This table covers 15 crystals of three elements. Its columns hold the mean nearest-neighbour distance and elastic constant C12, which we obtain from EAM calculations in LAMMPS.

| crystal | structure | mean nearest-neighbour distance (Å) | C12 (GPa) |
|---|---|---|---|
| TaAl10W | P312 | 2.855 | 71.0 |
| Fe2PdPt5 | I4/mmm | 2.695 | 186.5 |
| CoNiPd4 | P4/nmm | 2.630 | 115.8 |
| FeCoPt2 | I-4m2 | 2.617 | 210.7 |
| Al2NiPt | Heusler | 2.615 | 126.1 |
| NiCuMo | P3m1 | 2.600 | 64.5 |
| Ni2PdPt | I4/mmm | 2.598 | 166.7 |
| Fe9Pd2Pt | P4/mmm | 2.582 | 131.4 |
| FeNi3Pt4 | P4mm | 2.541 | 185.2 |
| NiCu2Pt | I4/mmm | 2.534 | 168.7 |
| Fe2NiCu | P3m1 | 2.531 | 139.1 |
| FeCo4Ni | P3m1 | 2.505 | 155.3 |
| Co2NiCu | R3m | 2.500 | 114.2 |
| FeNi2Pt | F-43m | 2.466 | 190.6 |
| FeCoNi2 | F-43m | 2.449 | 139.4 |

- Here the mean nearest-neighbour distance gives no clear guide to the elastic constant C12.
- TaAl10W has the largest mean nearest-neighbour distance in the table, 2.855 Å, and FeCoNi2 has the smallest mean nearest-neighbour distance, 2.449 Å.
- With a mean nearest-neighbour distance of 2.615 Å for Al2NiPt and 2.600 Å for NiCuMo, the two are close. Their elastic constant C12 is not: 126.1 GPa and 64.5 GPa.